# Longitudinal speed of sound, elastic constant C11 and density calculated for crystals that contain zirconium

Using VASP, we computed the longitudinal speed of sound, elastic constant C11 and density of 7 crystals that contain zirconium at the PBEsol level. The results are listed in the table.

```
crystal	longitudinal speed of sound (km/s)	C11 (GPa)	density (g/cm³)
ZrHg3 (Cu3Au type)	3.2	124	13.785
ZrSiSe (P4/nmm)	6.1	237	6.103
ZrCo3 (Cu3Au type)	5.8	257	8.901
MgZrB2O6 (R-3)	7.9	306	3.928
ZrS (rock salt)	6.2	355	5.932
ZrB (rock salt)	7.0	387	5.889
Zr3TiN4 (Pm-3m)	8.4	580	6.941
```

For the majority of entries, a crystal whose elastic constant C11 is higher than that of another also has a higher longitudinal speed of sound. For ZrCo3 and ZrSiSe the trend is reversed: ZrCo3 has the higher elastic constant C11 of the two (257 GPa against 237 GPa), while its longitudinal speed of sound is lower (5.8 km/s against 6.1 km/s). Among the crystals considered, Zr3TiN4 has the highest elastic constant C11 (580 GPa), whereas ZrHg3 has the lowest elastic constant C11 (124 GPa).